The table below lists the gap between filled and empty levels and maximum atomic spin moment of 9 point defects in crystals that contain sulfur, all calculated with r2SCANh in VASP. Before these calculations, the structures were relaxed with a different method, r2SCAN.

```
crystal   crystal structure                              defect  gap between filled and empty levels (eV)  max. spin moment of an atom (μB)
Li2S           antifluorite          Cd-doped, cell of 48 atoms                                     0.989                             0.237
Cd3TeS2              Cmc2_1          Sb-doped, cell of 36 atoms                                     0.968                             0.257
Cr2CdS4              spinel          Sb-doped, cell of 28 atoms                                     0.000                             3.251
Zn2BeS3                P3m1                              25% In                                     0.151                             0.248
Hg3S2Cl2              I2_13                            12.5% Se                                     1.558                             0.485
InAgS2                I-42d          Pt-doped, cell of 32 atoms                                     0.739                             0.569
CrCuS2                  R3m          Mn-doped, cell of 28 atoms                                     0.000                             4.169
KBiS2                  R-3m  Bi-on-S antisite, cell of 28 atoms                                     0.686                             0.393
BeS             zinc blende          Ge-doped, cell of 54 atoms                                     0.000                             0.605
```

Sorting the crystals by maximum atomic spin moment reveals a general tendency for the gap between filled and empty levels to be smaller where the maximum atomic spin moment is larger. A counterexample is provided by Hg3S2Cl2 with 12.5% Se, whose maximum atomic spin moment of 0.485 μB is larger than the 0.248 μB of Zn2BeS3 with 25% In, while its gap between filled and empty levels of 1.558 eV is larger than that of Zn2BeS3 with 25% In, which is 0.151 eV.